Calculated Young's modulus, minimum optical phonon frequency and formation energy for crystals that contain hafnium

Calculations with PET-MAD-S 1.6 in UPET gave the Young's modulus, minimum optical phonon frequency and formation energy for 12 crystals that contain hafnium, which are tabulated below.

```json
[
  {"crystal": "HfSnS4 (Imma)", "Young's modulus (GPa)": 68.59, "min. optical phonon at Γ (cm⁻¹)": 49.6, "formation energy (eV/atom)": -1.142},
  {"crystal": "HfTa2CN2 (P3m1)", "Young's modulus (GPa)": 311.95, "min. optical phonon at Γ (cm⁻¹)": 94.1, "formation energy (eV/atom)": -1.178},
  {"crystal": "YZrHf2 (P-6m2)", "Young's modulus (GPa)": 109.81, "min. optical phonon at Γ (cm⁻¹)": 55.7, "formation energy (eV/atom)": 0.080},
  {"crystal": "HfNF (half-Heusler)", "Young's modulus (GPa)": 203.22, "min. optical phonon at Γ (cm⁻¹)": 224.4, "formation energy (eV/atom)": -2.598},
  {"crystal": "HfTiGe2 (Amm2)", "Young's modulus (GPa)": 104.13, "min. optical phonon at Γ (cm⁻¹)": 54.9, "formation energy (eV/atom)": -0.447},
  {"crystal": "HfWSi4 (F222)", "Young's modulus (GPa)": 275.05, "min. optical phonon at Γ (cm⁻¹)": 123.7, "formation energy (eV/atom)": -0.296},
  {"crystal": "HfMoN2 (P-3m1)", "Young's modulus (GPa)": 378.95, "min. optical phonon at Γ (cm⁻¹)": 140.8, "formation energy (eV/atom)": -0.995},
  {"crystal": "HfTi3CN3 (R3m)", "Young's modulus (GPa)": 381.46, "min. optical phonon at Γ (cm⁻¹)": 114.4, "formation energy (eV/atom)": -1.757},
  {"crystal": "Hf2ZnGeP4 (I-4)", "Young's modulus (GPa)": 34.14, "min. optical phonon at Γ (cm⁻¹)": 65.7, "formation energy (eV/atom)": -0.392},
  {"crystal": "HfTiSi2Ge2 (C2)", "Young's modulus (GPa)": 201.64, "min. optical phonon at Γ (cm⁻¹)": 105.6, "formation energy (eV/atom)": -0.422},
  {"crystal": "Zr2HfTiN4 (C2/m)", "Young's modulus (GPa)": 332.37, "min. optical phonon at Γ (cm⁻¹)": 131.4, "formation energy (eV/atom)": -1.943},
  {"crystal": "HfTi3P3C (R3m)", "Young's modulus (GPa)": 235.89, "min. optical phonon at Γ (cm⁻¹)": 104.5, "formation energy (eV/atom)": -1.134}
]
```

The extremes of the minimum optical phonon frequency were 224.4 cm⁻¹ for HfNF and 49.6 cm⁻¹ for HfSnS4. The minimum optical phonon frequency tended to rise with the Young's modulus.

Against this tendency, the Young's modulus of HfTi3CN3 (381.46 GPa) exceeded that of HfNF (203.22 GPa), while the minimum optical phonon frequency of HfTi3CN3, at 114.4 cm⁻¹, was lower than that of HfNF, at 224.4 cm⁻¹. The trend was likewise not followed by HfTa2CN2 relative to HfTiSi2Ge2. The Young's modulus was 311.95 GPa for HfTa2CN2 and 201.64 GPa for HfTiSi2Ge2, while the minimum optical phonon frequency was 94.1 cm⁻¹ for HfTa2CN2 and 105.6 cm⁻¹ for HfTiSi2Ge2, so a higher Young's modulus was paired with a minimum optical phonon frequency that was lower. For the 5 crystals that contain nitrogen, the mean minimum optical phonon frequency came to 141.0 cm⁻¹. For the remaining crystals it came to 80.0 cm⁻¹.